Table: elastic constant C13, elastic constant C33 and longitudinal speed of sound for crystals of space group P-3m1

Below are the elastic constant C13, elastic constant C33 and longitudinal speed of sound of 15 crystals of space group P-3m1. None of these numbers comes from experiment. They were all calculated in SevenNet at the SevenNet-l3i5+D3(BJ) level.

| crystal | C13 (GPa) | C33 (GPa) | longitudinal speed of sound (km/s) |
|---|---|---|---|
| Na3LiS4 | 15.00 | 51 | 4.61 |
| CaMg2Bi2 | 27.76 | 59 | 3.22 |
| Mg3Bi2 | 37.40 | 73 | 3.17 |
| Mg3As2 | 38.27 | 78 | 5.04 |
| Mg3Sb2 | 31.51 | 81 | 4.02 |
| CeCuGeH | 81.06 | 119 | 4.69 |
| CeCuSiH | 83.54 | 120 | 5.12 |
| YGa2InO6 | 131.26 | 245 | 6.57 |
| ScGa2InO6 | 129.47 | 266 | 6.97 |
| YScAl2O6 | 146.91 | 282 | 8.42 |
| AlGa2InO6 | 120.88 | 301 | 7.00 |
| Mg2GeO4 | 63.26 | 326 | 7.14 |
| GaInCu2O4 | 112.47 | 418 | 5.75 |
| AlInCu2O4 | 103.59 | 472 | 6.09 |
| ScAlCu2O4 | 104.35 | 500 | 6.80 |

There is a trend here. As the elastic constant C13 goes up, the longitudinal speed of sound tends to go up too. Expect some exceptions. The trend does not hold for every pair. Compare GaInCu2O4 with Mg2GeO4. The elastic constant C13 of GaInCu2O4 is 112.47 GPa, that of Mg2GeO4 is 63.26 GPa. But the longitudinal speed of sound of GaInCu2O4 is lower, at 5.75 km/s against 7.14 km/s.

We see the same kind of exception for Mg3Bi2 and Na3LiS4. The elastic constant C13 is higher for Mg3Bi2 (37.40 GPa) than for Na3LiS4 (15.00 GPa). The longitudinal speed of sound does not follow. It is lower for Mg3Bi2 (3.17 km/s) than for Na3LiS4 (4.61 km/s). For YScAl2O6 the longitudinal speed of sound is 8.42 km/s. No crystal in the table goes above that. For Mg3Bi2 it is 3.17 km/s, and none goes below. Compare two groups. Group one: the 8 crystals that contain oxygen, with a mean longitudinal speed of sound of 6.84 km/s. Group two: the rest, with 4.27 km/s.